The table lists shear modulus and mean nearest-neighbour distance for 6 crystals that contain zirconium, calculated with MACE-MPA-0 in MACE. The mean atomic mass depends only on the formula of a crystal and is therefore not part of the calculated results.

| crystal | shear modulus (GPa) | mean atomic mass (u) | mean nearest-neighbour distance (Å) |
|---|---|---|---|
| ZrHfGe2O8 (P-4m2) | 58 | 45 | 1.9507 |
| ZrSiC2 (P6_3mc) | 34 | 36 | 1.9703 |
| CeZr3O8 (Pm-3m) | 84 | 45 | 2.2555 |
| SrCaZr2O6 (Fm-3m) | 84 | 41 | 2.2624 |
| Ba2Zr3PbO9 (P4/mmm) | 79 | 60 | 2.2907 |
| ZrNbC2 (P-3m1) | 101 | 52 | 2.3227 |

In shear modulus, the table spans from ZrSiC2, at 34 GPa, up to ZrNbC2, at 101 GPa. Crystals with a larger mean nearest-neighbour distance tend to have a higher shear modulus as well, though not in every case. A departure from this pattern is seen for Ba2Zr3PbO9 and CeZr3O8. Their mean nearest-neighbour distances are 2.2907 Å and 2.2555 Å, so Ba2Zr3PbO9 has the larger mean nearest-neighbour distance, but the shear moduli are 79 GPa and 84 GPa, so the shear modulus of Ba2Zr3PbO9 is lower.

The calculations describe the crystals as given, but they cannot show whether each one can be made, and some have so far existed only on paper.